Results for crystals of space group P-1: density, formation energy and mean nearest-neighbour distance

Calculations with MACE-MPA-0 in MACE provided the density, formation energy and mean nearest-neighbour distance of 14 crystals of space group P-1, which are listed in the table below. Unlike the other columns, the mean atomic mass is obtained from the formula rather than from the calculations.

```
crystal      density (g/cm³)  formation energy (eV/atom)  mean nearest-neighbour distance (Å)  mean atomic mass (u)
TiGeSn2O8              5.919                     -2.1209                                 1.96                  40.5
Na4SnO4                3.245                     -1.6861                                 2.15                  30.5
NaLiAg8Cl10            4.719                     -0.7992                                 2.74                  62.4
CoCuAs4                6.571                     -0.0472                                 2.37                  70.4
Li4SiO4                2.301                     -2.4887                                 1.81                  13.3
Rb4SnO4                4.052                     -1.5890                                 2.39                  58.3
Al2SiO5                3.535                     -3.0889                                 1.73                  20.3
ZrHfTi2O8              5.789                     -3.3625                                 1.99                  41.1
Ba3Ge2B6O16            4.343                     -2.6453                                 1.61                  32.5
In2AsO5                5.734                     -1.5416                                 1.89                  48.1
Rb4GeO4                3.982                     -1.7142                                 2.24                  53.2
K4SnO4                 2.955                     -1.6520                                 2.32                  37.7
Zn2AsHO5               4.315                     -1.4806                                 1.62                  31.9
BaSrCu2O4              5.421                     -1.8002                                 2.07                  52.0
```

A crystal with a higher mean atomic mass usually also has a larger mean nearest-neighbour distance, with some exceptions. The comparison of In2AsO5 with Na4SnO4 departs from the trend: the mean atomic mass is 48.1 u for In2AsO5 and 30.5 u for Na4SnO4, but the mean nearest-neighbour distance is 1.89 Å and 2.15 Å, so In2AsO5 has the smaller value. Along Na4SnO4 2.15 Å, K4SnO4 2.32 Å, Rb4SnO4 2.39 Å, where only one element changes down its group, the mean nearest-neighbour distance increases throughout.